Table of work function and density of states near the Fermi level for films with (110) faces

The following table collects the calculated work function and density of states near the Fermi level of 7 films with (110) faces. The calculations were carried out in VASP 6.6.1 at the PBEsol level.

```json
[
  {"crystal": "Al4In2Cu3(110)", "crystal structure": "–", "film": "12 Å, In at the surface", "work function (eV)": 4.310, "DOS within 0.2 eV of the Fermi level (states/eV per atom)": 0.34},
  {"crystal": "Ni2SiGe(110)", "crystal structure": "Pmc2_1", "film": "8.7 Å", "work function (eV)": 4.693, "DOS within 0.2 eV of the Fermi level (states/eV per atom)": 0.37},
  {"crystal": "HfRu(110)", "crystal structure": "–", "film": "11 Å, Hf at the surface", "work function (eV)": 4.442, "DOS within 0.2 eV of the Fermi level (states/eV per atom)": 0.59},
  {"crystal": "Ni3Sn4(110)", "crystal structure": "C2/m", "film": "7.6 Å", "work function (eV)": 4.535, "DOS within 0.2 eV of the Fermi level (states/eV per atom)": 0.65},
  {"crystal": "AlNiCuRh(110)", "crystal structure": "Pmm2", "film": "8.6 Å", "work function (eV)": 4.961, "DOS within 0.2 eV of the Fermi level (states/eV per atom)": 0.87},
  {"crystal": "WP(110)", "crystal structure": "I4_1md", "film": "3.4 Å", "work function (eV)": 4.570, "DOS within 0.2 eV of the Fermi level (states/eV per atom)": 1.05},
  {"crystal": "NiCu2Pt(110)", "crystal structure": "Pmm2", "film": "4.2 Å", "work function (eV)": 5.340, "DOS within 0.2 eV of the Fermi level (states/eV per atom)": 1.41}
]
```

Crystals with a higher density of states near the Fermi level tend to have a larger work function as well. Of Ni3Sn4(110) and Ni2SiGe(110), it is Ni3Sn4(110) that has the higher density of states near the Fermi level (0.65 states/eV per atom, against 0.37 states/eV per atom for Ni2SiGe(110)). Its work function, however, is smaller: 4.535 eV against 4.693 eV. The largest work function in the table belongs to NiCu2Pt(110), with 5.340 eV, and the smallest to Al4In2Cu3(110), with 4.310 eV. The mean work function is 4.882 eV over the 4 crystals that contain nickel and 4.441 eV over the remaining ones.